# Electron affinity, minimum direct gap and ionisation energy of films that contain tellurium

Each row is one of 14 films that contain tellurium, and the columns give its electron affinity, minimum direct gap and ionisation energy as calculated with HSE06 using VASP. The structures themselves were relaxed with PBE, not with the method used for the values.

| crystal | crystal structure | film | electron affinity (eV) | minimum direct gap (eV) | ionisation energy (eV) |
|---|---|---|---|---|---|
| ZnHg2Te3(010) | Imm2 | 13.7 Å | 4.3 | 1.19 | 5.5 |
| MgHg2Te2Se(100) | I-4m2 | 4.6 Å | 3.9 | 1.97 | 5.9 |
| Ge2SnTe3(010) | Cm | 8.6 Å | 3.9 | 1.29 | 5.0 |
| Ge3TeSeS(010) | Cm | 4.0 Å | 3.8 | 1.74 | 5.4 |
| ZnBe3Te2S2(11-20) | R3m | 5.8 Å | 3.8 | 2.40 | 6.2 |
| GaCuTe2(110) | I-42d | 8.6 Å | 3.7 | 1.77 | 5.3 |
| MgCd2Te3(11-20) | P3m1 | 9.3 Å | 3.5 | 2.46 | 6.0 |
| Cd3TeSeS(11-20) | P3m1 | 4.4 Å | 3.4 | 2.83 | 6.3 |
| ZnCdTe2(11-20) | P3m1 | 9.0 Å | 3.4 | 2.52 | 5.9 |
| Cd2TeSe(11-20) | P3m1 | 4.5 Å | 3.3 | 2.95 | 6.3 |
| MgCdTe2(11-20) | R3m | 4.6 Å | 3.1 | 3.13 | 6.2 |
| Mg5Te2S3(100) | I-4m2 | 6.4 Å | 3.0 | 2.75 | 5.7 |
| ZnTe(11-20) | wurtzite | 4.4 Å | 2.7 | 3.51 | 6.2 |
| La2TeO2(101) | I4/mmm | 11.8 Å | 1.1 | 2.06 | 3.1 |

Crystals with a larger electron affinity mostly have a smaller minimum direct gap. An exception is Cd3TeSeS(11-20): its electron affinity is larger than that of La2TeO2(101) (3.4 eV against 1.1 eV), yet its minimum direct gap is larger (2.83 eV against 2.06 eV).